This table holds calculated density of states near the Fermi level, defect formation energy and maximum shift of a host atom for 8 point defects in crystals that contain aluminium. The calculations were done in VASP 6.6.1 at the r2SCAN level.

| crystal | crystal structure | defect | DOS within 0.4 eV of the Fermi level (states/eV per atom) | defect formation energy (eV) | max. shift of a host atom (Å) |
|---|---|---|---|---|---|
| Al7Cu | C2/m | Al vacancy (site 3 of 4), cell of 23 atoms | 0.4 | 0.865 | 0.2 |
| BaAl9Fe2 | P6/mmm | B interstitial, cell of 25 atoms | 0.3 | 1.031 | 0.5 |
| AlIn3PN3 | P3m1 | N interstitial, cell of 33 atoms | 0.1 | 1.087 | 1.0 |
| AlCu | C2/m | Al vacancy (next to 6 Al and 6 Cu), cell of 29 atoms | 0.2 | 1.171 | 0.1 |
| CaAl2 | cubic Laves | C interstitial, cell of 25 atoms | 0.4 | 1.449 | 0.4 |
| TiTaAl6 | P4/mmm | Ta vacancy, cell of 31 atoms | 0.3 | 1.934 | 0.1 |
| TiAl | P4/mmm | Ti-on-Al antisite, cell of 32 atoms | 0.9 | 2.122 | 0.0 |
| Zr2HfAlC4 | Pmmm | Al-on-Hf antisite, cell of 32 atoms | 0.4 | 4.051 | 0.0 |

- The highest defect formation energy in the table belongs to the Al-on-Hf antisite in Zr2HfAlC4, at 4.051 eV. The lowest belongs to the Al vacancy in Al7Cu, at 0.865 eV.
- In most cases, the crystals with a larger maximum shift of a host atom are those with a lower defect formation energy.
- Compare the N interstitial in AlIn3PN3 with the Al vacancy in Al7Cu. The maximum shift of a host atom of the N interstitial in AlIn3PN3 is larger (1.0 Å against 0.2 Å), while its defect formation energy is higher (1.087 eV against 0.865 eV), contrary to the tendency.

We treat the defects as neutral, and the energies given are for exchange of atoms with the pure elements.